### Calculated values of band gap and volume per atom for crystals of space group P-42_1m

Calculations with PBEsol in the unnamed plane-wave code supply the band gap and volume per atom of 10 crystals of space group P-42_1m, and the table collects the results. The column for mean atomic mass stands apart from the rest, because it is determined by the formula rather than obtained from the calculations.

```
crystal,band gap (eV),mean atomic mass (u),volume per atom (Å³)
VSnO4,0.00,38.9,10.89
IrWO4,0.00,73.3,10.96
WMoO4,0.00,57.3,10.99
TaWO4,0.00,71.5,11.36
NbWO4,0.00,56.8,11.38
HfTiO4,2.37,48.4,11.39
ZrHfO4,3.77,55.6,12.59
WO3,1.17,58.0,13.90
YAgS2,1.22,65.2,21.00
BeTe3,0.29,98.0,29.04
```

A close similarity in volume per atom does not guarantee one in band gap. NbWO4 (11.38 Å³) and HfTiO4 (11.39 Å³) are a case in point, with a band gap of 0.00 eV and 2.37 eV. Crystals with a larger volume per atom tend to have a larger band gap as well, although this is a tendency rather than a strict rule.

BeTe3 and HfTiO4 run against this tendency. BeTe3 has the larger volume per atom (29.04 Å³ against 11.39 Å³), while its band gap of 0.29 eV is smaller than the 2.37 eV of HfTiO4. Averaged over the 5 crystals that contain tungsten, the band gap comes to 0.23 eV. The remaining crystals give a mean of 1.53 eV.